A table of mean nearest-neighbour distance, maximum zone-centre phonon frequency without LO shift, minimum optical phonon frequency and density for crystals of space group Imma

This table gives calculated mean nearest-neighbour distance, maximum zone-centre phonon frequency without LO shift, minimum optical phonon frequency and density for 6 crystals of space group Imma. The calculations used PBE and were run in VASP 6.6.1.

| crystal | mean nearest-neighbour distance (Å) | max. phonon at Γ, no LO shift (cm⁻¹) | min. optical phonon at Γ (cm⁻¹) | density (g/cm³) |
|---|---|---|---|---|
| SiO2 | 1.6174 | 1219.7 | -58 | 1.7 |
| MgF2 | 1.9233 | 625.3 | 43 | 1.9 |
| TiSnO3 | 2.0927 | 743.8 | -197 | 5.8 |
| SrSnO3 | 2.1731 | 693.7 | 76 | 6.1 |
| CaBi2O4 | 2.3107 | 503.5 | -111 | 7.1 |
| NbMo | 2.7654 | 246.3 | 181 | 9.3 |

Sorted by density or by mean nearest-neighbour distance, the crystals come out in exactly the same order. By density, NbMo comes out on top with 9.3 g/cm³ and SiO2 at the bottom with 1.7 g/cm³. A negative frequency in this table stands for an imaginary one. It means the structure is not stable in this form.